### Table of formation energies for crystals of space group Ama2 that contain selenium

The formation energies of 12 crystals of space group Ama2 that contain selenium were calculated with r2SCAN. The program was GPAW. The results are in the table. The mean atomic mass needs no calculation of the crystal. The formula is enough.

| crystal | formation energy (eV/atom) | mean atomic mass (u) |
|---|---|---|
| Ag2HgGeTe3Se | -0.15 | 118.84 |
| Ag2GePbSe4 | -0.35 | 101.43 |
| CuAgHgSnSe4 | -0.26 | 100.83 |
| CuAgHgGeSe4 | -0.20 | 95.06 |
| CdCu2SnTeSe3 | -0.39 | 90.34 |
| MgAg2GeSe4 | -0.42 | 78.57 |
| ZrZnCu2Se4 | -0.78 | 74.95 |
| CdCu2SiSe4 | -0.35 | 72.93 |
| ZnCu2GeSe4 | -0.44 | 72.62 |
| BeCu2SnSe4 | -0.41 | 71.34 |
| Ga4TeSeS2 | -0.44 | 68.70 |
| GaCuSiSe4 | -0.49 | 68.18 |

As a rule, the formation energy is higher in the crystals whose mean atomic mass is higher. The rule is not strict. The trend fails for ZrZnCu2Se4 and BeCu2SnSe4. Their mean atomic mass values are 74.95 u and 71.34 u. Their formation energy values are -0.78 eV/atom and -0.41 eV/atom. The formation energy of ZrZnCu2Se4 is lower, although its mean atomic mass is higher. The tendency fails for Ag2GePbSe4 and CuAgHgGeSe4 too. For Ag2GePbSe4, the mean atomic mass is 101.43 u. For CuAgHgGeSe4, it is 95.06 u. So Ag2GePbSe4 has the higher mean atomic mass. But the formation energy of Ag2GePbSe4 is -0.35 eV/atom, and that of CuAgHgGeSe4 is -0.20 eV/atom. The formation energy of Ag2GePbSe4 is therefore lower. Of all the crystals, Ag2HgGeTe3Se has the highest formation energy. It is -0.15 eV/atom. At the other end stands ZrZnCu2Se4, with -0.78 eV/atom.